**Results for crystals of space group Cmcm that contain gold, band gap and formation energy**

Calculated band gap and formation energy are given for 10 crystals of space group Cmcm that contain gold. The calculations were done with PBE in Quantum ESPRESSO.

```
crystal   band gap (eV)  formation energy (eV/atom)
CsAu2Cl3           1.85                       -0.72
CsAu2Br3           1.38                       -0.67
KAu2Br3            2.43                       -0.65
RbAu2Br3           1.38                       -0.64
CsAu2I3            1.47                       -0.61
K2AuBi             0.86                       -0.44
Au2Pd              0.00                       -0.09
InCuAu             0.00                       -0.05
Au2Pt              0.00                        0.04
Au2PbSb2           0.00                        0.17
```

When the crystals are compared, a larger band gap is usually matched by a lower formation energy. CsAu2I3 is an exception. Its band gap is larger than that of CsAu2Br3 (1.47 eV against 1.38 eV). Yet its formation energy, -0.61 eV/atom, is higher than that of CsAu2Br3, -0.67 eV/atom.